# Elastic constant C44, elastic constant C12 and shear modulus for a set of crystals of space group Fd-3m

The following table gives calculated values of elastic constant C44, elastic constant C12 and shear modulus for 8 crystals of space group Fd-3m. All values were obtained with PET-OMat-S in UPET.

| crystal | C44 (GPa) | C12 (GPa) | shear modulus (GPa) |
|---|---|---|---|
| Rh | 82.28 | 174.63 | 72.03 |
| Hg2Re2O7 | 97.08 | 128.43 | 83.55 |
| Mg2Re2O7 | 69.65 | 104.14 | 70.01 |
| KAlO2 | 70.32 | 82.29 | 38.01 |
| CsOs2S6 | 33.69 | 43.43 | 31.95 |
| RbOs2S6 | 30.35 | 38.35 | 29.44 |
| KOs2S6 | 27.99 | 36.23 | 27.08 |
| MnS2 | 30.73 | 31.01 | 27.52 |

Within this set, the highest shear modulus belongs to Hg2Re2O7 (83.55 GPa), while the lowest shear modulus is found for KOs2S6 (27.08 GPa). The shear modulus and the elastic constant C12 rise together in most cases, though not in every pair of crystals.

Hg2Re2O7 departs from this tendency. Its shear modulus is higher than that of Rh (83.55 GPa against 72.03 GPa), yet its elastic constant C12 is lower (128.43 GPa against 174.63 GPa). The mean shear modulus is 29.00 GPa among the 4 crystals that contain sulfur and 65.90 GPa among those that do not.